The following table holds results for 7 point defects in crystals that contain oxygen, namely their maximum atomic spin moment and maximum gap near the Fermi level. These were computed with revPBE in Quantum ESPRESSO 7.5. The calculations start from structures that were relaxed earlier with PBEsol.

```
crystal    crystal structure                      defect  max. spin moment of an atom (μB)  max. gap near the Fermi level (eV)
KClO3                    R3m  Ba-doped, cell of 35 atoms                               0.0                               4.625
YAlO3                   R-3c                      25% Cd                               0.1                               4.438
Al2O3                   R-3c   P-doped, cell of 40 atoms                               0.3                               2.777
LuNbSi2O8              I-4m2   B-doped, cell of 36 atoms                               0.1                               2.574
Sr2HfTiO6               I4/m                     16.7% N                               0.5                               1.705
LaCrO3                  R-3c  Ga-doped, cell of 40 atoms                               2.2                               1.466
MnCr2O4               I4_1md   S-doped, cell of 28 atoms                               3.8                               1.010
```

The maximum gap near the Fermi level mostly runs against the maximum atomic spin moment, so that a larger maximum atomic spin moment tends to come with a smaller maximum gap near the Fermi level. B-doped LuNbSi2O8 and P-doped Al2O3 are one counterexample. The maximum atomic spin moment of P-doped Al2O3 (0.3 μB) is larger than that of B-doped LuNbSi2O8 (0.1 μB), but the maximum gap near the Fermi level of P-doped Al2O3 (2.777 eV) is larger than that of B-doped LuNbSi2O8 (2.574 eV).